### Computed surface energy, ionisation energy and minimum direct gap for films that contain carbon

Here we summarize PBE calculations in ABINIT 10.8.3 of the surface energy, ionisation energy and minimum direct gap for 7 films that contain carbon.

```json
[
  {"crystal": "KCaCO3F(11-20)", "crystal structure": "P-6m2", "film": "7.7 Å", "surface energy (J/m²)": 0.43, "ionisation energy (eV)": 5.70, "minimum direct gap (eV)": 3.814},
  {"crystal": "CaSc2CO2(100)", "crystal structure": "I4/mmm", "film": "3.9 Å", "surface energy (J/m²)": 0.81, "ionisation energy (eV)": 2.39, "minimum direct gap (eV)": 0.534},
  {"crystal": "Al2CO(11-20)", "crystal structure": "P-6m2", "film": "10.4 Å", "surface energy (J/m²)": 1.19, "ionisation energy (eV)": 5.24, "minimum direct gap (eV)": 2.337},
  {"crystal": "ZrSiC2(10-10)", "crystal structure": "P6_3mc", "film": "5.9 Å", "surface energy (J/m²)": 1.35, "ionisation energy (eV)": 4.45, "minimum direct gap (eV)": 0.880},
  {"crystal": "Al4C3(10-11)", "crystal structure": "R-3m", "film": "5.8 Å", "surface energy (J/m²)": 1.47, "ionisation energy (eV)": 4.27, "minimum direct gap (eV)": 1.685},
  {"crystal": "HfC(0001)", "crystal structure": "P6_3/mmc", "film": "11.6 Å", "surface energy (J/m²)": 1.61, "ionisation energy (eV)": 3.96, "minimum direct gap (eV)": 0.395},
  {"crystal": "SiSnC2(11-20)", "crystal structure": "R3m", "film": "6.7 Å", "surface energy (J/m²)": 1.79, "ionisation energy (eV)": 4.97, "minimum direct gap (eV)": 0.585}
]
```

Crystals with a higher ionisation energy mostly have a larger minimum direct gap as well, though the trend is not strict. Compare SiSnC2(11-20) and Al4C3(10-11). The ionisation energy is higher for SiSnC2(11-20) (4.97 eV against 4.27 eV), but the minimum direct gap of SiSnC2(11-20) is smaller (0.585 eV against 1.685 eV), contrary to the trend.